Below are mean nearest-neighbour distance, lattice parameter c and density of 6 crystals of space group P6_3/mmc that contain antimony. None of the values is measured. They were computed in CP2K 2026.2 with optB88-vdW. The mean atomic mass is not a calculated result. It follows from the formula.

```
crystal  mean nearest-neighbour distance (Å)  mean atomic mass (u)    c (Å)  density (g/cm³)
Rb3Sb                                 3.6940                  94.5  11.2010            3.213
BSb                                   2.1649                  66.3   7.9036            4.575
K3Sb                                  3.5229                  59.8  10.7062            2.345
Li2CuSb                               2.6877                  49.8   8.4766            4.417
Na3Sb                                 3.1305                  47.7   9.5164            2.684
Li3Sb                                 2.7137                  35.6   8.3488            2.975
```

Sorting by density roughly reverses the order by mean nearest-neighbour distance. The crystals with a higher density mostly show a smaller mean nearest-neighbour distance. Rb3Sb and Na3Sb form an exception. Rb3Sb has a higher density (3.213 g/cm³ against 2.684 g/cm³). Its mean nearest-neighbour distance is larger all the same (3.6940 Å against 3.1305 Å). BSb has the highest density in the table: 4.575 g/cm³. K3Sb has the lowest: 2.345 g/cm³.